### Substitution energy, change in volume per atom and distance to the site's neighbours for a set of aluminium-doped crystals

This section reports the substitution energy, change in volume per atom and distance to the site's neighbours of 14 aluminium-doped crystals. The values were computed at the PET-OMat-S level using UPET 0.3.1.

\begin{tabular}{lrrrrr}
\hline
crystal & crystal structure & defect & substitution energy (eV) & change in volume (\%) & mean distance to neighbours (Å) \\
\hline
SiGe3 & R3m & Al-doped, cell of 28 atoms & 0.130 & 0.82 & 2.49 \\
SiGeO4 & Cmmm & Al-doped, cell of 24 atoms & 0.921 & 1.94 & 1.90 \\
MnBe2Co & Heusler & Al-doped, cell of 32 atoms & 0.579 & 1.50 & 2.41 \\
Zn2Cd2SiGeS8 & C2/m & Al-doped, cell of 56 atoms & -1.992 & -0.21 & 2.47 \\
ZnO & zinc blende & Al-doped, cell of 32 atoms & -2.789 & -0.09 & 1.81 \\
Zn2SeS & P3m1 & Al-doped, cell of 36 atoms & 0.115 & 0.04 & 2.39 \\
Ge3N4 & Fd-3m & Al-doped, cell of 28 atoms & -1.452 & 0.15 & 1.93 \\
Si3Ge2SnN8 & Pm & Al-doped, cell of 28 atoms & -1.654 & 0.12 & 1.88 \\
Si5GeSn2 & R3m & Al-doped, cell of 32 atoms & 0.080 & 0.78 & 2.48 \\
Si5Ge & P2/m & Al-doped, cell of 24 atoms & 0.546 & 0.74 & 2.45 \\
Ir4SiGe3 & R3 & Al-doped, cell of 32 atoms & -0.683 & 0.06 & 2.83 \\
ZrTi3Si8 & Amm2 & Al-doped, cell of 36 atoms & 0.336 & 0.42 & 2.71 \\
SiGe2C & P3m1 & Al-doped, cell of 36 atoms & 0.176 & -0.19 & 1.96 \\
Ge2SiN4 & Pm & Al-doped, cell of 28 atoms & -1.542 & 0.21 & 1.83 \\
\hline
\end{tabular}

A higher substitution energy usually goes together with a larger change in volume per atom in this table. The tendency does not hold for Al-doped SiGe2C and Al-doped Ge2SiN4. Of the two, Al-doped SiGe2C has the higher substitution energy, at 0.176 eV compared with -1.542 eV. Its change in volume per atom, however, is smaller: -0.19 % compared with 0.21 %. The substitution energy ranges from -2.789 eV for Al-doped ZnO to 0.921 eV for Al-doped SiGeO4. A mean substitution energy of -1.555 eV is found for the 3 crystals that contain zinc. The rest of the table gives a mean of -0.233 eV.

Each defect is neutral. The atoms added or removed are exchanged with the pure elements, and the energies refer to this.